For 18 crystals that contain platinum, the table gives longitudinal speed of sound, minimum optical phonon frequency, Young's modulus and Debye temperature. The values come from MACE-MPA-0 calculations that I run in MACE.

```
crystal      structure  longitudinal speed of sound (km/s)  min. optical phonon at Γ (cm⁻¹)  Young's modulus (GPa)  elastic Debye temperature (K)
Co7PtSiGe7          Cm                                5.30                               59                 182.09                          394.1
Fe3Ni2Pt          C2/m                                5.08                              118                 193.98                          376.9
MnFe2Ni6Pt3       Pmm2                                5.26                               79                 251.42                          404.0
Al2PtIr         P4/mmm                                5.25                               46                 227.12                          353.6
Cu6PtRh          P-6m2                                4.43                               72                 129.19                          297.6
CoNiPt2           Pmmm                                4.80                               82                 255.17                          348.8
PdPtS2            P2/m                                4.27                               41                  71.75                          227.1
Co2PdPt           Pmmm                                5.05                               93                 254.14                          385.8
FeNiPdPt          Pmmm                                4.91                              115                 218.30                          357.6
CoCuPt2           Pmmm                                4.54                               82                 219.47                          321.9
Pt7IrSi8            Pm                                4.91                               30                 192.66                          327.7
CrPtSb2          P-3m1                                3.67                               95                  90.25                          226.1
Fe2CoPt           P2/m                                4.78                               56                 159.08                          318.6
FeCo2Pt           Pmm2                                4.83                               83                 182.09                          339.8
NbPt2Mo           Pmm2                                5.00                               80                 256.92                          335.2
In4Ni3Pt            R3                                3.69                               52                  73.47                          211.1
AuPtSn6Bi2          C2                                2.62                               31                  32.42                          124.8
FeCo3Ni3Pt        P4mm                                5.58                              113                 252.08                          442.3
```

I see a tendency for the Young's modulus to be higher in crystals whose Debye temperature is higher. Compare Co7PtSiGe7 with NbPt2Mo. The Debye temperature is 394.1 K for Co7PtSiGe7 and 335.2 K for NbPt2Mo. The Young's modulus is 182.09 GPa and 256.92 GPa. So Co7PtSiGe7 has the higher Debye temperature and yet the lower Young's modulus. AuPtSn6Bi2 has the lowest Young's modulus, 32.42 GPa, and NbPt2Mo the highest, 256.92 GPa.